Crystals of the Cu3Au type that contain lead compared by product of resistivity and mean free path and lattice parameter a

Calculations with PBEsol in VASP give the product of resistivity and mean free path and lattice parameter a of 8 crystals of the Cu3Au type that contain lead, collected in the table below.

| crystal | resistivity × mean free path (×10⁻¹⁶ Ω m²) | a (Å) |
|---|---|---|
| Al3Pb | 5.9 | 4.3573 |
| AlPb3 | 8.4 | 4.7960 |
| NaPb3 | 9.6 | 4.8490 |
| YPb3 | 10.0 | 4.8070 |
| KPb3 | 10.1 | 4.9691 |
| LaPb3 | 10.4 | 4.8811 |
| CaPb3 | 21.3 | 4.8663 |
| K3Pb | 25.7 | 5.6265 |

Where the lattice parameter a is larger, the product of resistivity and mean free path is mostly larger too. KPb3 and CaPb3 go against this tendency. KPb3 has the larger lattice parameter a (4.9691 Å against 4.8663 Å), yet its product of resistivity and mean free path is smaller than that of CaPb3: 10.1 ×10⁻¹⁶ Ω m² compared with 21.3 ×10⁻¹⁶ Ω m². Looking at product of resistivity and mean free path alone, K3Pb leads with 25.7 ×10⁻¹⁶ Ω m², and Al3Pb trails with 5.9 ×10⁻¹⁶ Ω m².